# Results for crystals that contain selenium: elastic constant C11, mean nearest-neighbour distance and elastic constant C12

Listed are 15 crystals that contain selenium with their elastic constant C11, mean nearest-neighbour distance and elastic constant C12, each calculated with RPBE in SIESTA.

| crystal | C11 (GPa) | mean nearest-neighbour distance (Å) | C12 (GPa) |
|---|---|---|---|
| HgSe (zinc blende) | 53.45 | 2.717 | 42 |
| ZnSe (zinc blende) | 80.94 | 2.516 | 49 |
| Mg2SeS (P-4m2) | 79.75 | 2.558 | 24 |
| CdPb2Se3 (P-3m1) | 67.14 | 3.047 | 34 |
| ZnHgSeS (R3m) | 88.83 | 2.466 | 44 |
| MgHgTeSe (R3m) | 57.22 | 2.723 | 29 |
| Zn2SeS (P-4m2) | 101.42 | 2.432 | 30 |
| MgCd3Se2S2 (P3m1) | 68.44 | 2.608 | 40 |
| MgZnSeS (R3m) | 90.12 | 2.450 | 41 |
| Cd2SeS (P-4m2) | 78.13 | 2.634 | 29 |
| BeCdSeS (P3m1) | 74.76 | 2.343 | 39 |
| CdHgSeS (P3m1) | 60.89 | 2.655 | 35 |
| ZnCdSeS (R3m) | 82.29 | 2.464 | 39 |
| MgSe (zinc blende) | 61.70 | 2.637 | 38 |
| Mg2Zn3Cd2Se7 (R3m) | 77.99 | 2.572 | 36 |

As a tendency, crystals whose mean nearest-neighbour distance is larger have a lower elastic constant C11. An exception is ZnSe: its mean nearest-neighbour distance is larger than that of BeCdSeS (2.516 Å against 2.343 Å), yet its elastic constant C11 is higher (80.94 GPa against 74.76 GPa).

CdPb2Se3 and HgSe form another exception. Although the mean nearest-neighbour distance of CdPb2Se3 is larger (3.047 Å against 2.717 Å), its elastic constant C11 is higher (67.14 GPa against 53.45 GPa). In the table, the largest mean nearest-neighbour distance belongs to CdPb2Se3 (3.047 Å) and the smallest mean nearest-neighbour distance to BeCdSeS (2.343 Å).